**Computed volume per atom, band gap, lattice parameter c and lattice parameter b of selected crystals of space group Pmmm that contain chlorine**

The volume per atom, band gap, lattice parameter c and lattice parameter b given here for 6 crystals of space group Pmmm that contain chlorine are calculated values (PBE, Quantum ESPRESSO 7.5).

```
crystal    volume per atom (Å³)  band gap (eV)  c (Å)  b (Å)
CsPbI2Cl                  45.63           2.40   8.58   5.66
CsSnI2Cl                  43.93           1.72   8.51   5.54
CsGeI2Cl                  39.16           1.84   8.27   5.26
CsCdI2Cl                  38.88           1.66   8.23   5.28
Sc2PBr2Cl                 24.87           0.00   5.37   5.36
NaZnHCl2                  17.78           2.31   7.13   3.61
```

The volume per atom tends to increase with the lattice parameter c: crystals whose lattice parameter c is larger mostly have a larger volume per atom. Although the lattice parameter c of NaZnHCl2 (7.13 Å) is larger than that of Sc2PBr2Cl (5.37 Å), the volume per atom of NaZnHCl2 (17.78 Å³) is smaller than that of Sc2PBr2Cl (24.87 Å³). Of the crystals in the table, CsPbI2Cl has the largest volume per atom (45.63 Å³) and NaZnHCl2 the smallest volume per atom (17.78 Å³).